In this example, 7 crystals of space group P-6m2 are compared. Their net spin moments per atom were calculated with revPBE, using GPAW. Before these calculations, the crystal structures had been relaxed with PBE. Unlike the other values, the mean atomic mass is not a calculated result. It is taken from the formula.

```
crystal,net moment per atom (μB),mean atomic mass (u)
TiCo6SiGe5,0.000,61.0
Fe2CoPd,1.824,69.3
ScNbFe4,0.985,60.2
Mn2BiCl,0.000,88.6
MnZnAl9Mo,0.109,38.3
MnZnAl9W,0.112,45.6
InCo2Sb,0.421,88.6
```

The 3 crystals that contain manganese have a mean net spin moment per atom of 0.074 μB. For the others, a mean of 0.807 μB is found. From these values, no clear connection between net spin moment per atom and mean atomic mass can be drawn.